The following table presents the density of states near the Fermi level, degree of spin polarisation near the Fermi level and maximum atomic spin moment of 9 crystals that contain cobalt, as calculated with LDA using GPAW 26.7.0. Structural relaxation preceded these calculations and was performed with PBEsol. The mean atomic mass given in the table is not a result of the calculations. It follows directly from the chemical formula.

| crystal | structure | DOS within 0.2 eV of the Fermi level (states/eV per atom) | degree of spin polarisation (%) | mean atomic mass (u) | max. spin moment of an atom (μB) |
|---|---|---|---|---|---|
| VCo2Ge | Heusler | 1.400 | 9.30 | 60.4 | 0.811 |
| Co3Pt2 | C2/m | 1.038 | 54.46 | 113.4 | 1.714 |
| Co3Ni3PtW | P-4m2 | 1.155 | 37.07 | 91.5 | 0.827 |
| Co5Ni | P2/m | 1.121 | 68.32 | 58.9 | 1.618 |
| FeCoPd | I4mm | 0.982 | 57.99 | 73.7 | 2.663 |
| CoPt | R-3m | 1.057 | 62.42 | 127.0 | 1.817 |
| CoNi2Ru | R3m | 1.410 | 23.30 | 69.3 | 1.552 |
| CoAg | P2/m | 1.168 | 72.91 | 83.4 | 1.663 |
| CoCu | P2/m | 1.010 | 63.97 | 61.2 | 1.576 |

The maximum atomic spin moment ranges from 0.811 μB for VCo2Ge to 2.663 μB for FeCoPd. As a rule, though with some deviations, the crystals whose density of states near the Fermi level is higher are those whose maximum atomic spin moment is smaller. A counterexample is provided by CoPt and CoCu. With a density of states near the Fermi level of 1.057 states/eV per atom, CoPt exceeds the 1.010 states/eV per atom of CoCu in this respect, yet its maximum atomic spin moment is larger: 1.817 μB, as opposed to 1.576 μB for CoCu. Co3Ni3PtW and CoAg have nearly the same density of states near the Fermi level, 1.155 states/eV per atom and 1.168 states/eV per atom, yet their maximum atomic spin moments differ clearly, at 0.827 μB and 1.663 μB.